Point defects in crystals that contain platinum: distance to the site's neighbours and change in volume per atom

The data set covers 9 point defects in crystals that contain platinum. For each of them it gives the distance to the site's neighbours and change in volume per atom, calculated with SevenNet-l3i5 using SevenNet 0.13.0.

```
crystal     crystal structure                      defect  mean distance to neighbours (Å)  change in volume (%)
TiPdPt2Si4                 Pm                    6.25% Sb                            2.763                   2.0
HfCoPt6                P4/mmm  Au-doped, cell of 32 atoms                            2.848                   1.3
AuPt7                   Fm-3m  Pb-doped, cell of 32 atoms                            2.896                   1.2
PtIrSi2                Pmn2_1  As-doped, cell of 32 atoms                            2.656                   0.7
Pt3Ru5                   Pmm2                    8.33% Au                            2.773                   0.4
PtGe                     Pnma  As-doped, cell of 32 atoms                            2.631                   0.2
PtRu3O8                  Cmmm                     6.25% N                            1.959                   0.0
Ni3Pt              Cu3Au type  Fe-doped, cell of 32 atoms                            2.565                  -0.2
MnPtSb               P4_2/mmc                    12.5% Cu                            2.954                  -0.7
```

No clear connection between change in volume per atom and distance to the site's neighbours can be seen in these data. At the top end of the distance to the site's neighbours range stands MnPtSb with 12.5% Cu with 2.954 Å. The bottom end is PtRu3O8 with 6.25% N with 1.959 Å.